Calculations with r2SCAN in the unnamed plane-wave code yielded the change in volume per atom, maximum gap near the Fermi level and distance to the site's neighbours of 17 point defects in crystals that contain germanium, which are listed below.

| crystal | crystal structure | defect | change in volume (%) | max. gap near the Fermi level (eV) | mean distance to neighbours (Å) |
|---|---|---|---|---|---|
| GeTe | R3m | Au-doped, cell of 32 atoms | -0.63 | 0.57 | 3.19 |
| Mg2Ge | antifluorite | Ca-doped, cell of 24 atoms | 2.68 | 0.57 | 2.84 |
| Si5Ge4Sn | Imm2 | S-doped, cell of 50 atoms | 0.28 | 0.26 | 2.53 |
| MgGeO3 | R-3 | 16.7% S | 21.11 | 3.70 | 2.52 |
| Ge | P4_32_12 | Zn-doped, cell of 48 atoms | 0.14 | 0.30 | 2.50 |
| SiGe | P-6m2 | 2.78% Al, +0.8% biaxial strain in the (0001) plane | 0.19 | 0.53 | 2.45 |
| SiGe4 | R-3m | P-doped, cell of 70 atoms | 0.37 | 0.53 | 2.43 |
| Si2Ge | Cm | 25% Ga | 0.30 | 0.47 | 2.41 |
| Si9Ge | Cm | P-doped, cell of 30 atoms | -0.85 | 0.81 | 2.34 |
| GeO2 | P3_121 | 2.08% Se | 2.66 | 2.58 | 2.28 |
| GeSnO4 | Cmmm | Bi-doped, cell of 24 atoms | 6.84 | 0.81 | 2.17 |
| CaTiGeO5 | C2/c | S-doped, cell of 32 atoms | 3.81 | 2.96 | 2.10 |
| SiGe2Sn3N8 | Pm | Sb-doped, cell of 42 atoms | 0.85 | 1.20 | 2.04 |
| SiGeO4 | Cmmm | Ga-doped, cell of 48 atoms | 1.72 | 3.93 | 1.93 |
| Ge3N4 | P6_3/m | 12.5% O | 3.22 | 1.43 | 1.90 |
| La2MgGeO6 | R-3 | Si-doped, cell of 40 atoms | -1.41 | 4.78 | 1.81 |
| In2Ge2O7 | C2/m | 10% Si | -0.99 | 2.83 | 1.63 |

A comparison of the change in volume per atom with the maximum gap near the Fermi level reveals no clear trend for the crystals listed.